The table below lists the elastic constant C11 and longitudinal speed of sound of 12 crystals that contain mercury, which we calculate with Stillinger-Weber in LAMMPS.

| crystal | structure | C11 (GPa) | longitudinal speed of sound (km/s) |
|---|---|---|---|
| Cd4Hg2SeS5 | P3m1 | 110 | 4.232 |
| ZnCd2HgTe4 | P3m1 | 75 | 3.312 |
| Hg4Te2SeS | R3m | 71 | 2.945 |
| Cd5HgSe4S2 | P3m1 | 100 | 4.069 |
| Zn3CdHgS5 | R3m | 134 | 4.971 |
| Hg3SeS2 | I-4m2 | 95 | 3.408 |
| Zn2Hg2TeSe2S | P3m1 | 102 | 3.819 |
| Zn5Hg2TeS6 | R3m | 159 | 5.024 |
| ZnHg3Se2S2 | P3m1 | 99 | 3.635 |
| Cd2Hg6Te6SeS | R3m | 71 | 3.024 |
| CdHgTeSe | P3m1 | 74 | 3.244 |
| Cd3HgTeSe3 | P3m1 | 81 | 3.560 |

The elastic constant C11 and the longitudinal speed of sound largely go together: a higher elastic constant C11 usually comes with a higher longitudinal speed of sound. An exception is Hg3SeS2: its elastic constant C11 of 95 GPa is higher than that of Cd3HgTeSe3 (81 GPa), while its longitudinal speed of sound of 3.408 km/s is lower than that of Cd3HgTeSe3 (3.560 km/s). The longitudinal speed of sound ranges from 2.945 km/s for Hg4Te2SeS to 5.024 km/s for Zn5Hg2TeS6.